The table gives the density and density of states near the Fermi level calculated for 7 crystals of space group Imm2. The calculations were performed with VASP at the PBEsol level.

<table>
<tr><th>crystal</th><th>density (g/cm³)</th><th>DOS within 0.2 eV of the Fermi level (states/eV per atom)</th></tr>
<tr><td>IrRu3</td><td>15.2</td><td>0.8</td></tr>
<tr><td>Zr3HfNbN5</td><td>8.9</td><td>0.4</td></tr>
<tr><td>La2InSi2Pb</td><td>7.0</td><td>0.5</td></tr>
<tr><td>TiTaVSi3</td><td>6.5</td><td>0.7</td></tr>
<tr><td>Zn4CuO5</td><td>5.7</td><td>0.4</td></tr>
<tr><td>Si3GeC2</td><td>3.8</td><td>0.1</td></tr>
<tr><td>Al3AsN2</td><td>3.8</td><td>0.1</td></tr>
</table>

A higher density is generally accompanied by a higher density of states near the Fermi level, although the trend is not strict. A deviation is observed for Zr3HfNbN5 compared with TiTaVSi3. Its density is higher (8.9 g/cm³ against 6.5 g/cm³), but its density of states near the Fermi level (0.4 states/eV per atom) is lower than that of TiTaVSi3 (0.7 states/eV per atom).